Crystals that contain selenium: bulk modulus, formation energy and mean nearest-neighbour distance

For 14 crystals that contain selenium, the table gives the bulk modulus, formation energy and mean nearest-neighbour distance as calculated in UPET at the PET-OMAD-S+D3(BJ) level. The calculations do not tell us if every crystal here can be made. Some of them have not been made and exist only on paper.

```
crystal	bulk modulus (GPa)	formation energy (eV/atom)	mean nearest-neighbour distance (Å)
GaAg2BTeSe3 (P1)	60	-0.121	2.254
Zn3Cd2HgTe3Se3 (P31m)	52	-0.297	2.555
SiGe3Se4S4 (P1)	26	-0.383	2.233
Zn5Te2Se2S (R3m)	63	-0.498	2.417
ZnIn2Se4 (Ama2)	40	-0.500	2.497
Zn5Te2Se2S (Imm2)	64	-0.509	2.432
Zn6TeSe3S2 (C2)	69	-0.629	2.354
Cd6SeS5 (P-4m2)	63	-0.632	2.510
MgZn2CdSe4 (Pm)	58	-0.693	2.454
LiGaSe2 (P-3m1)	55	-0.797	2.595
W5Se4S6 (Cm)	75	-0.838	2.417
MgZn2SeS2 (P3m1)	68	-0.973	2.332
MgZn2SeS2 (I-4m2)	69	-0.980	2.350
ZrHfSi2Se2 (Imma)	126	-1.218	2.635
```

Crystals with a higher bulk modulus mostly have a lower formation energy. GaAg2BTeSe3 and ZnIn2Se4 run counter to this tendency. The bulk modulus of GaAg2BTeSe3 (60 GPa) exceeds that of ZnIn2Se4 (40 GPa), whereas the formation energy of GaAg2BTeSe3 (-0.121 eV/atom) is higher than that of ZnIn2Se4 (-0.500 eV/atom). For the 5 entries that contain tellurium, the mean formation energy comes to -0.411 eV/atom. The other entries average -0.779 eV/atom.